# Table: density and density of states near the Fermi level of crystals that contain zirconium

The table below lists the density and density of states near the Fermi level of 8 crystals that contain zirconium, all calculated with BLYP in SIESTA.

| crystal | structure | density (g/cm³) | DOS within 0.2 eV of the Fermi level (states/eV per atom) |
|---|---|---|---|
| ZrHfN2 | P4/mmm | 9.97 | 0.335 |
| Zr2InCo2 | P4/mbm | 7.79 | 0.925 |
| Zr2InNi2 | P4/mbm | 7.68 | 0.675 |
| ZrN | rock salt | 6.92 | 0.356 |
| ZrO | P-62m | 6.55 | 0.062 |
| SrZrNi2Sb2 | R3m | 6.34 | 0.221 |
| CaZrSb2 | R-3m | 5.19 | 0.235 |
| CaZrP2 | R-3m | 3.60 | 0.137 |

The density ranged from 3.60 g/cm³ for CaZrP2 up to 9.97 g/cm³ for ZrHfN2. A higher density of states near the Fermi level tended to go with a higher density in this table. One case ran the other way: Zr2InNi2, with the higher density of states near the Fermi level (0.675 states/eV per atom against 0.335 states/eV per atom for ZrHfN2), had a density of 7.68 g/cm³, lower than the 9.97 g/cm³ of ZrHfN2.

With BLYP, calculated volumes usually came out a little large and the densities correspondingly a little low.